We calculated the band gap and effective electron mass of 6 crystals of three elements. The method was LMBJ, and the program was VASP. The results are in the table. A prior relaxation with HSE06 supplied the crystal structures. Unlike the other columns, the mean atomic mass was not computed. It was derived from the formula.

| crystal | structure | band gap (eV) | electron mass (mₑ) | mean atomic mass (u) |
|---|---|---|---|---|
| KTaO3 | cubic perovskite | 3.692 | 0.538 | 53.61 |
| Al2PN | Cm | 1.008 | 0.466 | 24.74 |
| Ga2PN | Cm | 1.210 | 0.210 | 46.11 |
| SrSnO3 | Imma | 3.599 | 0.372 | 50.87 |
| GaB3N4 | P-43m | 4.971 | 0.511 | 19.77 |
| SiGeO4 | I-4 | 7.912 | 0.750 | 27.45 |

Effective electron mass and band gap tended to rise together. A larger effective electron mass usually came with a larger band gap. The tendency failed for KTaO3 and GaB3N4. KTaO3 had a larger effective electron mass (0.538 mₑ against 0.511 mₑ). But its band gap of 3.692 eV was smaller than the 4.971 eV of GaB3N4. The largest band gap belonged to SiGeO4. It came to 7.912 eV. The smallest belonged to Al2PN, at 1.008 eV.